## Computed effective hole mass and band gap, crystals that contain silicon

For 11 crystals that contain silicon I calculated the effective hole mass and band gap with GLLB-SC, using GPAW. The results are in the table. Structure relaxation was done earlier, with r2SCAN. Mean atomic mass is taken from the formula and is not an output of the runs.

\begin{tabular}{lrrrr}
\hline
crystal & structure & hole mass (mₑ) & band gap (eV) & mean atomic mass (u) \\
\hline
Si3Ge2Sn & P3m1 & 0.149 & 0.566 & 58.04 \\
Si5Ge6Sn & Pm & 0.145 & 0.569 & 57.91 \\
Si14GeSn & Cm & 0.237 & 0.625 & 36.53 \\
Si5Ge & P-3m1 & 0.207 & 0.691 & 35.51 \\
Si4GeSn & C222\_1 & 0.178 & 0.791 & 50.61 \\
Si5Ge & Imm2 & 0.218 & 0.983 & 35.51 \\
TiSiS4 & I4\_1/amd & 1.057 & 1.742 & 34.03 \\
HfTiSi2S8 & I-4m2 & 1.040 & 1.851 & 44.92 \\
Si2SnC3 & P6\_3mc & 0.483 & 2.070 & 35.15 \\
ZnSiN2 & R-3m & 0.670 & 3.954 & 30.37 \\
SiGe3O8 & C2 & 3.497 & 6.901 & 31.16 \\
\hline
\end{tabular}

On the whole, the band gap is larger where the effective hole mass is larger. One pair that does not fit is Si14GeSn (effective hole mass 0.237 mₑ, band gap 0.625 eV) and Si4GeSn (effective hole mass 0.178 mₑ, band gap 0.791 eV). The effective hole mass of Si14GeSn is larger, and still its band gap is smaller.